Crystals of space group I-4, with calculated mean nearest-neighbour distance and band gap

The table lists mean nearest-neighbour distance and band gap for 18 crystals of space group I-4. All values were calculated with PBEsol in Quantum ESPRESSO 7.5.

| crystal | mean nearest-neighbour distance (Å) | band gap (eV) |
|---|---|---|
| MgHgPb2As4 | 2.646 | 0.000 |
| Ca2TiGeP4 | 2.471 | 0.000 |
| ZnGeSn2N4 | 1.994 | 0.000 |
| Si2GeSnN4 | 1.925 | 0.000 |
| CuAgHgSnTe4 | 2.639 | 0.000 |
| LiLaW2Se8 | 2.440 | 0.382 |
| AlCdSbS4 | 2.362 | 0.855 |
| ZrSnS4 | 2.409 | 1.351 |
| KLaAu4O8 | 2.089 | 1.547 |
| Si5PbN8 | 1.760 | 2.083 |
| SiGeS4 | 2.152 | 2.256 |
| BaSrZrTiO6 | 2.130 | 2.537 |
| LiZnPS4 | 2.143 | 2.561 |
| TiSi5N8 | 1.752 | 2.732 |
| ZrSi5N8 | 1.759 | 3.270 |
| HfSi5N8 | 1.757 | 3.371 |
| Si5GeN8 | 1.749 | 3.588 |
| ScAsO4 | 1.747 | 4.607 |

There is a tendency here. Crystals with a larger mean nearest-neighbour distance usually have a smaller band gap. Compare ZrSnS4 with ZnGeSn2N4. ZrSnS4 has the larger mean nearest-neighbour distance (2.409 Å against 1.994 Å), but its band gap is larger (1.351 eV against 0.000 eV). For mean nearest-neighbour distance, the top value is 2.646 Å, for MgHgPb2As4. The bottom value is 1.747 Å, for ScAsO4.